## Crystals of space group P3m1: Young's modulus and elastic constant C33

The table below lists the Young's modulus and elastic constant C33 of 20 crystals of space group P3m1, all calculated with GFN1-xTB in tblite 0.8.0.

| crystal | Young's modulus (GPa) | C33 (GPa) |
|---|---|---|
| Ga3In3AsP5 | 68.5 | 131 |
| AlIn3P4 | 71.0 | 133 |
| Al6GaBAs8 | 74.5 | 151 |
| Si2Ge | 107.4 | 150 |
| Al2GaP3 | 92.1 | 127 |
| Ga5InSbAs5 | 65.1 | 123 |
| Ga3InAsP3 | 89.2 | 148 |
| TaWMo2S8 | 68.5 | 89 |
| Ga6As5N | 69.7 | 123 |
| NbW3Se2S6 | 68.3 | 92 |
| SiGe3C2 | 41.2 | 53 |
| Si4GeC5 | 319.1 | 434 |
| Si3Sn13 | 50.7 | 104 |
| Al4As3P | 78.7 | 136 |
| GaAl3As4 | 74.8 | 130 |
| Al4GaInP6 | 86.8 | 132 |
| Si2Sn | 78.9 | 135 |
| Ge5C3 | 64.1 | 75 |
| Al3Ga3SbAs5 | 62.0 | 109 |
| Al3AsP2 | 88.7 | 131 |

The elastic constant C33 ranges from 53 GPa for SiGe3C2 up to 434 GPa for Si4GeC5. The data suggest that the Young's modulus tends to increase with the elastic constant C33, even if not every crystal follows this. One exception concerns Al6GaBAs8 and Al2GaP3. The elastic constant C33 is higher for Al6GaBAs8 (151 GPa) than for Al2GaP3 (127 GPa), while the Young's modulus of Al6GaBAs8, at 74.5 GPa, is lower than that of Al2GaP3, at 92.1 GPa.